### Calculated outward shift of the neighbours and maximum shift of a host atom of point defects in crystals that contain niobium

What follows is a table of 10 point defects in crystals that contain niobium together with their outward shift of the neighbours and maximum shift of a host atom. The values are not measured but calculated, using MACE-MPA-0 as implemented in MACE.

| crystal | crystal structure | defect | mean outward shift of neighbours (Å) | max. shift of a host atom (Å) |
|---|---|---|---|---|
| Hf2NbVO8 | Cmm2 | Hf vacancy (site 2 of 2), cell of 23 atoms | 0.187 | 0.4 |
| SrZrNb2O8 | C2 | Zr-on-Nb antisite (site 1 of 2), cell of 24 atoms | 0.127 | 0.2 |
| Li2NbBiO6 | R3 | Li vacancy (site 2 of 2), cell of 39 atoms | 0.107 | 0.2 |
| NbC | rock salt | C vacancy, cell of 53 atoms | 0.102 | 0.1 |
| TaNb2N3 | P-6m2 | Nb vacancy, cell of 23 atoms | 0.059 | 0.1 |
| NbMo | Cmmm | Nb-on-Mo antisite, −1.5% biaxial strain in the (100) plane, cell of 32 atoms | 0.024 | 0.0 |
| NbMoB4 | P6/mmm | Mo-on-Nb antisite, cell of 24 atoms | -0.006 | 0.0 |
| NbW2Mo2 | I4mm | Nb vacancy, cell of 24 atoms | -0.009 | 0.0 |
| NbNi3 | Pmmn | Ni vacancy (site 2 of 2), cell of 31 atoms | -0.021 | 0.1 |
| TaNb3N4 | C2 | Ta-on-Nb antisite (site 2 of 2), cell of 32 atoms | -0.021 | 0.0 |

Grouping the crystals shows a mean outward shift of the neighbours of 0.140 Å for the 3 that contain oxygen, set against 0.018 Å for all the others. The outward shift of the neighbours and the maximum shift of a host atom tend to go together: where the outward shift of the neighbours is larger, the maximum shift of a host atom is mostly larger as well. A departure from this tendency is seen for the Nb-on-Mo antisite in NbMo and the Ni vacancy in NbNi3. Of the two, the Nb-on-Mo antisite in NbMo has the larger outward shift of the neighbours, 0.024 Å compared with -0.021 Å, whereas its maximum shift of a host atom, 0.0 Å, is smaller than the 0.1 Å of the Ni vacancy in NbNi3.